We report the substitution energy and distance to the site's neighbours of 11 point defects in crystals that contain phosphorus, calculated at the PET-OMat-S level with UPET 0.3.1.

| crystal | crystal structure | defect | substitution energy (eV) | mean distance to neighbours (Å) |
|---|---|---|---|---|
| NbP | Imm2 | Se-doped, +0.75% biaxial strain in the (100) plane, cell of 36 atoms | 0.50 | 2.599 |
| AlP | zinc blende | W-doped, cell of 54 atoms | 3.64 | 2.384 |
| GaP | zinc blende | Cr-doped, cell of 54 atoms | 1.49 | 2.354 |
| AlGa2InP4 | P-42m | Si-doped, cell of 32 atoms | 0.75 | 2.307 |
| CaCuP | P6_3/mmc | Pb-doped, cell of 24 atoms | 2.53 | 2.667 |
| In2AsP | R3m | Sn-doped, cell of 28 atoms | 0.38 | 2.632 |
| AlIn2AsP2 | P3m1 | Ge-doped, cell of 24 atoms | 1.33 | 2.525 |
| Al3InAs3P | Cm | Mg-doped, cell of 32 atoms | -0.14 | 2.589 |
| Au2PbP2 | Cmcm | Mg-doped, cell of 30 atoms | 0.03 | 2.540 |
| GaInP2 | P-4m2 | Mg-doped, cell of 32 atoms | -0.22 | 2.515 |
| Na2Re2AsP | P4mm | Se-doped, +3% biaxial strain in the (001) plane, cell of 24 atoms | 0.74 | 2.515 |

- Across these crystals, distance to the site's neighbours does not follow substitution energy in any evident way.
- On average, distance to the site's neighbours is 2.392 Å for the 3 crystals that contain gallium and 2.556 Å for the rest.
- We find the smallest distance to the site's neighbours for Si-doped AlGa2InP4, 2.307 Å, and the largest for Pb-doped CaCuP, 2.667 Å.

The defects considered are neutral. Their energies are given for atoms exchanged with the pure elements.